## A table of maximum atomic spin moment and maximum gap near the Fermi level for point defects in crystals that contain zinc

Below are the maximum atomic spin moment and maximum gap near the Fermi level of 8 point defects in crystals that contain zinc. None of these numbers comes from experiment. They were all calculated in SIESTA at the PW91 level. The crystal structures were relaxed beforehand, with PBEsol.

```
crystal   crystal structure                                      defect  max. spin moment of an atom (μB)  max. gap near the Fermi level (eV)
ZnGeO3                  R-3                  In-doped, cell of 40 atoms                             0.091                                2.15
Mg3Zn4O7                R3m  Zn vacancy (site 1 of 4), cell of 41 atoms                             0.399                                1.50
K6ZnS4               P6_3mc                                    6.25% As                             0.652                                1.48
Mg5ZnO6                Cmmm                  Au-doped, cell of 48 atoms                             0.471                                1.26
MgZn3O4                P3m1                  Ag-doped, cell of 32 atoms                             0.318                                0.95
K4ZnAs2                R-3m  K vacancy (10-fold site), cell of 27 atoms                             0.127                                0.87
Zn3CdO4                Amm2  Zn vacancy (site 2 of 2), cell of 31 atoms                             0.341                                0.70
ZnSe2                  Pa-3                   I-doped, cell of 24 atoms                             0.472                                0.21
```

- Start with the extremes. K6ZnS4 with 6.25% As has the largest maximum atomic spin moment in the table, at 0.652 μB. In-doped ZnGeO3 has the smallest, at 0.091 μB.
- In this table, knowing the maximum gap near the Fermi level of a crystal tells you little about its maximum atomic spin moment. The two are not clearly linked.
- A similar maximum gap near the Fermi level does not mean a similar maximum atomic spin moment. The Zn vacancy in Mg3Zn4O7 and K6ZnS4 with 6.25% As show this. The maximum gap near the Fermi level is 1.50 eV against 1.48 eV, but the maximum atomic spin moment is 0.399 μB against 0.652 μB.